## Calculated lattice parameter c, mean nearest-neighbour distance and band gap of crystals of space group C2 that contain oxygen

The table lists the lattice parameter c, mean nearest-neighbour distance and band gap of 13 crystals of space group C2 that contain oxygen, calculated with LDA in the unnamed plane-wave code. Whether each of these crystals can actually be made is not shown by such calculations, and some are known only on paper.

| crystal | c (Å) | mean nearest-neighbour distance (Å) | band gap (eV) |
|---|---|---|---|
| ZrHf2GeO8 | 6.9328 | 1.958 | 2.9 |
| Li2S5N2O | 6.6016 | 1.643 | 0.0 |
| Ba2SrCo3O6 | 6.5383 | 2.017 | 0.0 |
| BaSr2Co3O6 | 6.4884 | 1.997 | 0.0 |
| Li2S3N2O3 | 6.2010 | 1.530 | 0.3 |
| Li2SN2O5 | 5.8816 | 1.437 | 1.2 |
| LaYNb2O8 | 5.0634 | 1.955 | 3.5 |
| LaLuNb2O8 | 5.0500 | 1.952 | 3.5 |
| LaScNb2O8 | 5.0086 | 1.947 | 3.2 |
| LaScTaNbO8 | 5.0083 | 1.951 | 3.4 |
| LaScTa2O8 | 4.9865 | 1.957 | 3.6 |
| Li2TaNbO6 | 4.9348 | 1.963 | 3.7 |
| LaNb2AlO8 | 4.8978 | 1.906 | 3.0 |

A larger band gap tends to go with a smaller lattice parameter c. Against this tendency, LaYNb2O8 has a larger band gap than LaNb2AlO8 (3.5 eV against 3.0 eV) and yet a larger lattice parameter c (5.0634 Å against 4.8978 Å). The mean band gap is 3.4 eV among the 6 crystals that contain niobium and 1.1 eV among the rest.